This table holds calculated volume per atom and density for 9 crystals that contain tantalum. The calculations used PBE as implemented in CP2K. Mean atomic mass is taken from the formula, not from the calculations.

\begin{tabular}{lrrr}
\hline
crystal & volume per atom (Å³) & mean atomic mass (u) & density (g/cm³) \\
\hline
SrTaNO2 (I4/mcm) & 13.15 & 63 & 7.94 \\
Ta2O5 (Cmmm) & 13.83 & 63 & 7.58 \\
Ta4Al11Ru (C222) & 15.80 & 70 & 7.37 \\
TaAlCu2 (P4mm) & 14.30 & 84 & 9.73 \\
Hf4TaN5 (I4/mmm) & 11.33 & 96 & 14.14 \\
Ta3Al3Ru2 (Pmm2) & 15.83 & 103 & 10.83 \\
Na2SrTa2Te7 (I4/mmm) & 35.60 & 116 & 5.40 \\
TaFeSb (half-Heusler) & 17.72 & 120 & 11.20 \\
TaNb2W4 (Fmm2) & 16.87 & 157 & 15.50 \\
\hline
\end{tabular}

A larger volume per atom mostly goes with a higher mean atomic mass in this table. One case against the trend: for Ta2O5 the volume per atom is 13.83 Å³ and the mean atomic mass is 63 u, for Hf4TaN5 the volume per atom is 11.33 Å³ and the mean atomic mass is 96 u. The larger volume per atom here comes with the lower mean atomic mass. Of all entries, Na2SrTa2Te7 shows the largest volume per atom (35.60 Å³) and Hf4TaN5 the smallest volume per atom (11.33 Å³).